Point defects in crystals that contain nitrogen: maximum atomic spin moment and gap between filled and empty levels

Listed below are the maximum atomic spin moment and gap between filled and empty levels of 14 point defects in crystals that contain nitrogen, as calculated in VASP with MS2. The crystal structures used in these calculations had previously been relaxed with r2SCAN.

```
crystal     crystal structure                                      defect  max. spin moment of an atom (μB)  gap between filled and empty levels (eV)
Si3Ge3N8                  P-6                Ge vacancy, cell of 27 atoms                              0.60                                      0.64
Si3Ge2SnN8                 Pm                  Cr-doped, cell of 28 atoms                              1.78                                      1.58
Sr2SiCN4                 C2/m                   B-doped, cell of 32 atoms                              0.34                                      0.73
MgSiN2                  I-42d                  Sb-doped, cell of 40 atoms                              0.22                                      0.00
Ba2H3NO6                P-62m                   K-doped, cell of 24 atoms                              0.13                                      0.00
AlBN2                      Pm                   C-doped, cell of 32 atoms                              0.32                                      0.68
Si3N4                  P6_3/m                                    8.33% In                              0.23                                      0.00
AlGa5N6                    R3                                      10% Fe                              3.88                                      1.56
GaBPN                  Pmn2_1                  Mn-doped, cell of 32 atoms                              1.79                                      0.63
SiGe5N8                   I-4  Ge vacancy (site 2 of 2), cell of 27 atoms                              0.54                                      0.68
Si5GeN8                   I-4                                      10% Al                              0.07                                      0.00
Si2SnN4                    Pm                  Sb-doped, cell of 28 atoms                              0.32                                      0.45
SiGe2Sn3N8               Imm2                  Ga-doped, cell of 28 atoms                              0.10                                      0.00
BN                          –          B vacancy, sheet, cell of 31 atoms                              0.58                                      0.11
```

- In most cases, a larger gap between filled and empty levels is accompanied by a larger maximum atomic spin moment.
- B-doped Sr2SiCN4 departs from this tendency: its gap between filled and empty levels is larger than that of Mn-doped GaBPN (0.73 eV against 0.63 eV), yet its maximum atomic spin moment is smaller (0.34 μB against 1.79 μB).
- Of the crystals in the table, AlGa5N6 with 10% Fe has the largest maximum atomic spin moment (3.88 μB) and Si5GeN8 with 10% Al the smallest (0.07 μB).